Computed minimum direct gap and density for crystals of space group P4mm that contain oxygen

Here are 11 crystals of space group P4mm that contain oxygen, each with its minimum direct gap and density. The numbers come from calculations with LDA, run in Quantum ESPRESSO. Measured volumes are usually a little larger than those from LDA. So densities from LDA run slightly high.

```
crystal       minimum direct gap (eV)  density (g/cm³)
CaTiO3                            2.9             4.03
Na6Cr2BrClO8                      2.8             2.96
KNbO3                             2.4             4.83
Sr2ZrTiO6                         2.3             5.37
SrTiO3                            2.2             5.33
BaTiO3                            2.1             6.27
MgSnO2                            2.0             4.35
CaSnO2                            1.8             4.80
ZrTiSn2O6                         1.6             6.07
CsLaO2                            1.3             6.16
SrSnO2                            1.2             6.23
```

- BaTiO3 has the highest density in the table. The lowest belongs to Na6Cr2BrClO8.
- As a rule, the density is lower where the minimum direct gap is larger.
- Sr2ZrTiO6 and MgSnO2 go against this tendency. Sr2ZrTiO6 has the larger minimum direct gap, 2.3 eV against 2.0 eV. Yet its density is higher, 5.37 g/cm³ against 4.35 g/cm³.
- One more pair runs against the pattern, BaTiO3 and ZrTiSn2O6. Of the two, BaTiO3 has the larger minimum direct gap, 2.1 eV against 1.6 eV. Its density is still higher, at 6.27 g/cm³ compared with 6.07 g/cm³ for ZrTiSn2O6.
- Moving one element down its group yields the series MgSnO2 4.35 g/cm³, CaSnO2 4.80 g/cm³, SrSnO2 6.23 g/cm³. The density goes up every time.